PBEsol calculations in VASP 6.6.1 supply the density, effective electron mass and minimum direct gap for the 6 crystals of space group I4/mmm of this table.

| crystal | density (g/cm³) | electron mass (mₑ) | minimum direct gap (eV) |
|---|---|---|---|
| Na2Li3F5 | 2.7 | 0.78 | 6.97 |
| Ba4ZrTiSn2O12 | 6.7 | 0.31 | 2.14 |
| KLiO | 1.8 | 0.49 | 1.58 |
| Ba4Zr2SnPbO12 | 7.0 | 0.27 | 1.30 |
| BaAg2S2 | 6.4 | 0.18 | 1.04 |
| Sr2ZnP2 | 3.5 | 0.42 | 0.89 |

Where the effective electron mass is larger, the density is usually lower. Na2Li3F5 runs against this: its effective electron mass is larger than that of KLiO (0.78 mₑ against 0.49 mₑ), yet its density is higher (2.7 g/cm³ against 1.8 g/cm³).